# Summary of Poisson's ratio, volume per atom, longitudinal speed of sound and shear modulus in crystals that contain silver

The table lists the Poisson's ratio, volume per atom, longitudinal speed of sound and shear modulus of 7 crystals that contain silver, calculated with r2SCAN in VASP.

\begin{tabular}{lrrrrr}
\hline
crystal & structure & Poisson's ratio & volume per atom (Å³) & longitudinal speed of sound (km/s) & shear modulus (GPa) \\
\hline
AgBr & rock salt & 0.40 & 24.2 & 3.03 & 10.01 \\
Ag3Pt & Cu3Au type & 0.37 & 16.7 & 3.82 & 38.71 \\
AgPd3 & Cmmm & 0.36 & 15.5 & 4.49 & 51.28 \\
AgGaS2 & P-4m2 & 0.36 & 21.4 & 4.59 & 22.18 \\
In2AgAsTe2 & I-4m2 & 0.33 & 32.1 & 3.47 & 17.24 \\
MgScAg2 & Heusler & 0.33 & 18.9 & 4.41 & 31.11 \\
Ba2Ag2BiSb & P-6m2 & 0.23 & 32.7 & 3.31 & 26.54 \\
\hline
\end{tabular}

Of all entries, Ba2Ag2BiSb has the largest volume per atom, at 32.7 Å³, and AgPd3 the smallest, at 15.5 Å³. On the whole, entries whose volume per atom is larger show a lower shear modulus. Despite a volume per atom of 32.7 Å³, larger than the 24.2 Å³ of AgBr, Ba2Ag2BiSb has a shear modulus of 26.54 GPa, which is higher than the 10.01 GPa of AgBr.